**Table: Young's modulus and minimum optical phonon frequency of crystals that contain platinum**

For 17 crystals that contain platinum, the Young's modulus and minimum optical phonon frequency were calculated with PET-OMat-S using UPET 0.3.1. The results are tabulated below.

| crystal | structure | Young's modulus (GPa) | min. optical phonon at Γ (cm⁻¹) |
|---|---|---|---|
| PtSnPb4C4 | P3m1 | 52.9 | 25 |
| Mg2Hg3Pt3 | Pm | 43.8 | 31 |
| Ga2Pt3Sb2 | C2/m | 77.8 | 42 |
| PdPtSiGe | P2_1/m | 131.5 | 55 |
| Al3AgPtRh | P4mm | 94.8 | 58 |
| Co2NiPtGe8 | C2/m | 75.2 | 61 |
| AgPtMo2 | Pmm2 | 173.2 | 64 |
| ZrPtGe2 | Pmc2_1 | 97.5 | 64 |
| InCuAgPt | Pmmm | 94.8 | 69 |
| Al6Ni2CuPt3 | Cmmm | 124.1 | 73 |
| Ca2ZrPtO6 | C2/m | 165.1 | 79 |
| CoNi8Pt3 | Pmmm | 239.8 | 80 |
| AlPtW6 | Pm-3 | 284.3 | 89 |
| Mn2Ni9Pt | P4/mmm | 225.5 | 92 |
| Fe2CoPt2Ru3 | Pmm2 | 297.2 | 94 |
| Fe4Co2NiPt | C2/m | 163.4 | 100 |
| Co2PtIr | C2/m | 287.1 | 111 |

The highest minimum optical phonon frequency in the table was found for Co2PtIr, at 111 cm⁻¹. The lowest minimum optical phonon frequency was that of PtSnPb4C4, at 25 cm⁻¹. The table showed a tendency for the Young's modulus to be higher in crystals whose minimum optical phonon frequency was higher.

One case ran the other way: Fe4Co2NiPt, with the higher minimum optical phonon frequency (100 cm⁻¹ against 80 cm⁻¹ for CoNi8Pt3), had a Young's modulus of 163.4 GPa, lower than the 239.8 GPa of CoNi8Pt3. The comparison of InCuAgPt with PdPtSiGe likewise gave an exception. With 69 cm⁻¹, InCuAgPt had the higher minimum optical phonon frequency (55 cm⁻¹ for PdPtSiGe), but its Young's modulus (94.8 GPa) was lower than that of PdPtSiGe (131.5 GPa). Averaged over the 5 crystals that contain cobalt, the minimum optical phonon frequency was 89 cm⁻¹, against 62 cm⁻¹ for the rest.